# Computed band gap, mean nearest-neighbour distance, formation energy and effective electron mass for a set of crystals of space group Pmma

This entry collects the band gap, mean nearest-neighbour distance, formation energy and effective electron mass of 10 crystals of space group Pmma. The values are results of PBEsol calculations performed with VASP 6.6.1.

```
crystal,band gap (eV),mean nearest-neighbour distance (Å),formation energy (eV/atom),electron mass (mₑ)
LaYAl2O6,3.930,1.978,-3.434,0.729
LaHfNO2,1.272,2.136,-2.861,0.512
LaTiNO2,0.725,2.069,-2.814,0.532
LaZrNO2,1.310,2.143,-2.751,0.494
YZrNO2,0.873,2.090,-2.554,0.423
LuHfNO2,1.006,2.065,-2.530,0.317
ZnCdGeO4,0.702,1.951,-1.454,0.172
KNaLi2Te2,1.999,2.983,-1.015,0.240
RbAuTe,0.800,2.947,-0.617,0.452
AgHgTeI,1.177,2.740,-0.238,0.276
```

The values of effective electron mass lie between 0.172 mₑ, found for ZnCdGeO4, and 0.729 mₑ, found for LaYAl2O6. Taken as a whole, the table shows a smaller effective electron mass for crystals whose formation energy is higher. Compare RbAuTe and LuHfNO2: the formation energy is higher for RbAuTe (-0.617 eV/atom against -2.530 eV/atom), whereas the effective electron mass of RbAuTe is larger (0.452 mₑ against 0.317 mₑ). This does not follow the tendency. The series LaTiNO2 0.532 mₑ, LaZrNO2 0.494 mₑ, LaHfNO2 0.512 mₑ differs in one element only, taken successively down a group, but the effective electron mass does not change monotonically.